## Point defects in crystals that contain cobalt compared by density of states near the Fermi level, change in volume per atom and distance to the site's neighbours

Each row of the table is one of 12 point defects in crystals that contain cobalt, and the columns give the density of states near the Fermi level, change in volume per atom and distance to the site's neighbours. These values were obtained by calculation with r2SCAN in the unnamed plane-wave code.

```
crystal	crystal structure	defect	DOS within 0.4 eV of the Fermi level (states/eV per atom)	change in volume (%)	mean distance to neighbours (Å)
CoNiSi2	Pmn2_1	6.25% Sb, −1.5% biaxial strain in the (100) plane	0.28	2.35	2.527
Y2Ga8Co	P4/mmm	6.25% In	0.32	1.81	3.041
FeCo3	P4/mmm	Ru-doped, cell of 32 atoms	0.73	1.23	2.528
Co	hcp	As-doped, cell of 36 atoms	0.82	1.19	2.517
FeCo	CsCl type	3.7% Sc	0.42	1.12	2.553
Al3Co	P4/mmm	Mn-doped, cell of 32 atoms	0.43	1.11	2.592
Co2PdSi6	P-3m1	Mo-doped, cell of 36 atoms	0.26	0.53	2.530
Co2NiSi6	I4/mmm	Cu-doped, cell of 45 atoms	0.20	0.49	2.373
CoS	NiAs type	Ni-doped, cell of 36 atoms	0.61	0.39	2.397
Al4CoCu2Ir	Cmm2	Ni-doped, cell of 32 atoms	0.16	0.38	2.735
In2CoAu2	P3m1	Cu-doped, cell of 30 atoms	0.52	-1.09	2.813
ThCoSn	P-62m	Ga-doped, cell of 27 atoms	0.45	-1.22	3.028
```

If you look for a link between distance to the site's neighbours and density of states near the Fermi level here, you will not find a clear one.